The mean nearest-neighbour distance and surface energy of 7 films with (11-20) faces are listed below. They were computed with SevenNet, using SevenNet-0.

| crystal | crystal structure | film | mean nearest-neighbour distance (Å) | surface energy (J/m²) |
|---|---|---|---|---|
| TaNb3N4(11-20) | P-6m2 | 5.9 Å | 2.11 | 1.54 |
| InN(11-20) | wurtzite | 7.1 Å | 2.12 | 1.17 |
| Al3NiPt(11-20) | P3m1 | 8.2 Å | 2.46 | 1.10 |
| CeNiAs(11-20) | P6_3/mmc | 8.1 Å | 2.52 | 1.09 |
| Zn2Cd2SeS3(11-20) | R3m | 10.0 Å | 2.41 | 0.34 |
| GeTe(11-20) | R3m | 8.5 Å | 2.77 | 0.25 |
| In4CdSb4S(11-20) | R3m | 4.5 Å | 2.71 | 0.23 |

Crystals with a higher surface energy mostly have a smaller mean nearest-neighbour distance. There are exceptions. Al3NiPt(11-20) and Zn2Cd2SeS3(11-20) go against this tendency. The surface energy of Al3NiPt(11-20) is higher, 1.10 J/m² against 0.34 J/m². Yet its mean nearest-neighbour distance is larger, 2.46 Å against 2.41 Å. The mean nearest-neighbour distance of GeTe(11-20) is 2.77 Å, the largest in the table. The mean nearest-neighbour distance of TaNb3N4(11-20) is 2.11 Å, the smallest.